### A comparison of sheets that contain oxygen by ionisation energy, energy above the bulk and effective electron mass

The table below lists the ionisation energy, energy above the bulk and effective electron mass of 13 sheets that contain oxygen, all of which I calculated with PBE+D3(BJ) in VASP 6.6.1.

| crystal | form | ionisation energy (eV) | energy above the bulk (J/m²) | electron mass (mₑ) |
|---|---|---|---|---|
| Si3As2O9 | 2 layers | 6.6 | 0.459 | 4.8 |
| PtO2 | 4 layers | 6.9 | 0.479 | 0.9 |
| NiO2 | 2 layers | 8.0 | 0.337 | 0.9 |
| Mg4H2O5 | single layer | 3.6 | 0.746 | 0.9 |
| Hg3B2O6 | single layer | 6.5 | 0.371 | 0.9 |
| MgH2O2 | 3 layers | 4.4 | 0.623 | 0.8 |
| LiIO4 | 3 layers | 8.7 | 0.396 | 0.8 |
| ZrMo2O8 | single layer | 8.8 | 0.451 | 0.7 |
| SrH4O3 | 2 layers | 6.3 | 1.081 | 0.5 |
| Ti2CO2 | 3 layers | 6.7 | 0.575 | 0.5 |
| SI2O6 | single layer | 7.4 | 0.233 | 0.4 |
| InClO | single layer | 7.6 | 0.202 | 0.4 |
| CdH2O2 | 3 layers | 4.3 | 0.547 | 0.3 |

The ionisation energy and the energy above the bulk mostly move in opposite directions: when the ionisation energy is higher, the energy above the bulk is usually lower. I noticed at least one case that does not fit. With 8.8 eV, the ionisation energy of ZrMo2O8 is higher than the 7.4 eV of SI2O6, but the energy above the bulk of ZrMo2O8 is higher, at 0.451 J/m² against 0.233 J/m². For the 4 crystals that contain hydrogen, I got a mean ionisation energy of 4.7 eV, compared with 7.5 eV for all other crystals in the table.